# Crystals that contain scandium: calculated effective electron mass, band gap and mean nearest-neighbour distance

The values in the table below are the effective electron mass, band gap and mean nearest-neighbour distance of 10 crystals that contain scandium, calculated with LDA using SIESTA 5.4.2.

| crystal | electron mass (mₑ) | band gap (eV) | mean nearest-neighbour distance (Å) |
|---|---|---|---|
| ScZnAlSnN4 (Pm) | 0.2 | 1.0 | 1.97 |
| Sc2InN3 (I4/mmm) | 0.3 | 0.4 | 2.20 |
| Sc4InN5 (Immm) | 0.3 | 0.4 | 2.20 |
| ScInO3 (P6_3/mmc) | 0.3 | 2.4 | 2.06 |
| Y2Sc4AlInN8 (P-1) | 0.3 | 0.5 | 2.20 |
| ScInBN3 (P3m1) | 0.4 | 1.1 | 2.08 |
| ScAl2Ag3O6 (C2/m) | 0.5 | 1.7 | 1.96 |
| Sc2AlAg3O6 (C2/m) | 0.6 | 2.0 | 1.98 |
| ScTaNbAlO8 (Cm) | 1.1 | 3.2 | 1.89 |
| Sc2TaNbO8 (P1) | 1.4 | 2.7 | 1.98 |

The band gap tends to move opposite to the mean nearest-neighbour distance, in the sense that crystals whose mean nearest-neighbour distance is larger mostly have a smaller band gap. An example that does not follow the pattern is ScInO3, whose mean nearest-neighbour distance of 2.06 Å exceeds the 1.97 Å of ScZnAlSnN4, while the band gap of ScInO3 (2.4 eV) is larger than that of ScZnAlSnN4 (1.0 eV). I also found Sc2TaNbO8 and ScAl2Ag3O6 running the other way. The mean nearest-neighbour distance of Sc2TaNbO8 is larger than that of ScAl2Ag3O6, 1.98 Å versus 1.96 Å, and yet the band gap of Sc2TaNbO8 is larger, at 2.7 eV versus 1.7 eV. ScZnAlSnN4 and Sc2TaNbO8 have nearly the same mean nearest-neighbour distance, 1.97 Å and 1.98 Å, yet their band gaps differ clearly, at 1.0 eV and 2.7 eV.